### Crystals that contain hafnium: band gap and mean nearest-neighbour distance

The band gap and mean nearest-neighbour distance listed here for 10 crystals that contain hafnium are calculated values. We obtained them with rSCAN in GPAW. No calculation went into the mean atomic mass. It is derived from the formula of each crystal.

| crystal | structure | mean atomic mass (u) | band gap (eV) | mean nearest-neighbour distance (Å) |
|---|---|---|---|---|
| Hf2SiN4 | spinel | 63.0 | 0.000 | 1.9294 |
| HfSiC2 | P-4m2 | 57.6 | 0.000 | 1.9966 |
| ZrHfO4 | I-4m2 | 55.6 | 4.645 | 2.0620 |
| Ba2ZrHfO6 | P4/mmm | 64.0 | 3.884 | 2.2646 |
| HfNiGe | half-Heusler | 103.3 | 0.713 | 2.5173 |
| HfNi2 | cubic Laves | 98.6 | 0.000 | 2.5659 |
| HfPdGe | half-Heusler | 119.2 | 0.666 | 2.6395 |
| ZrHfSe4 | I-4m2 | 97.6 | 0.294 | 2.6473 |
| HfRhBi | half-Heusler | 163.5 | 0.593 | 2.7651 |
| HfOs | CsCl type | 184.4 | 0.000 | 2.8084 |

The largest mean nearest-neighbour distance here is that of HfOs, 2.8084 Å, and the smallest is that of Hf2SiN4, 1.9294 Å. As a rule, the mean atomic mass is higher where the mean nearest-neighbour distance is larger. This is a tendency, not a strict law. Compare ZrHfO4 with Hf2SiN4. Although ZrHfO4 has the larger mean nearest-neighbour distance (2.0620 Å, against 1.9294 Å), its mean atomic mass of 55.6 u is lower than the 63.0 u of Hf2SiN4.